In this section we turn to 12 point defects in crystals that contain zinc, whose maximum gap near the Fermi level and defect formation energy were calculated with PBEsol using Quantum ESPRESSO 7.5 and are set out in the table below.

```
crystal     crystal structure                                             defect  max. gap near the Fermi level (eV)  defect formation energy (eV)
Zn2Al3GaO8                 Cm  Al-on-Zn antisite (site 2 of 2), cell of 28 atoms                                2.58                         -1.85
Mg2Zn3S5                  R3m  Mg-on-Zn antisite (site 3 of 3), cell of 30 atoms                                2.43                         -1.18
ZnGa4CdO8               F-43m                Zn-on-Ga antisite, cell of 28 atoms                                1.57                          2.92
MgZn2S3                  P3m1         S vacancy (next to 4 Zn), cell of 23 atoms                                1.53                          3.78
ZnH4SeN2                 P2_1                Zn-on-Se antisite, cell of 32 atoms                                1.43                          4.29
Zn2SeS                   P3m1         Se vacancy (site 2 of 3), cell of 35 atoms                                1.37                          3.32
MgZn3O4                  P3m1                   O interstitial, cell of 33 atoms                                1.30                          1.58
ZnPbO2                 P4/nmm                Pb-on-Zn antisite, cell of 32 atoms                                1.12                          1.31
MgZn4CdO6                P2/m  Mg-on-Zn antisite (site 2 of 2), cell of 24 atoms                                0.88                         -2.87
HfZn4SiO8                 I-4                  Hf interstitial, cell of 29 atoms                                0.87                          1.17
Zn7HgTe2S6               P3m1          S vacancy (site 3 of 6), cell of 47 atoms                                0.40                          1.25
ZnHgSeS                   R3m                 Hg-on-S antisite, cell of 28 atoms                                0.32                          2.08
```

In this table the defect formation energy does not follow the maximum gap near the Fermi level in any evident manner. Although the maximum gap near the Fermi level of the Mg-on-Zn antisite in MgZn4CdO6 (0.88 eV) is close to that of the Hf interstitial in HfZn4SiO8 (0.87 eV), the two are clearly apart in defect formation energy, with -2.87 eV against 1.17 eV. Among these crystals the maximum gap near the Fermi level is largest for the Al-on-Zn antisite in Zn2Al3GaO8, at 2.58 eV, and smallest for the Hg-on-S antisite in ZnHgSeS, at 0.32 eV.

Only neutral defects are treated, and each energy is for atoms exchanged with the pure elements.